# A comparison of density and lattice parameter a across crystals with the hcp structure

This section turns to 10 crystals with the hcp structure, whose density and lattice parameter a were computed with RPBE as implemented in SIESTA 5.4.2 and are listed in the table that follows.

| crystal | density (g/cm³) | a (Å) |
|---|---|---|
| K | 0.97 | 4.52 |
| Ba | 3.94 | 4.35 |
| Zr | 6.31 | 3.26 |
| Mg | 1.72 | 3.24 |
| Li | 0.56 | 3.08 |
| Ta | 15.71 | 2.93 |
| Nb | 8.09 | 2.89 |
| Pd | 11.18 | 2.80 |
| Mo | 9.72 | 2.78 |
| Ru | 11.99 | 2.74 |

In most cases, a crystal whose lattice parameter a is larger than that of another has the lower density of the two, though some pairs depart from this pattern. An exception can be seen in Ba compared with Li, since Ba has a larger lattice parameter a (4.35 Å as opposed to 3.08 Å) but a higher density (3.94 g/cm³ as opposed to 0.56 g/cm³). Of all the crystals listed, K shows the largest lattice parameter a (4.52 Å), while the smallest lattice parameter a belongs to Ru (2.74 Å). Ta and Nb have nearly the same lattice parameter a, 2.93 Å and 2.89 Å, yet their values of density differ clearly, at 15.71 g/cm³ and 8.09 g/cm³.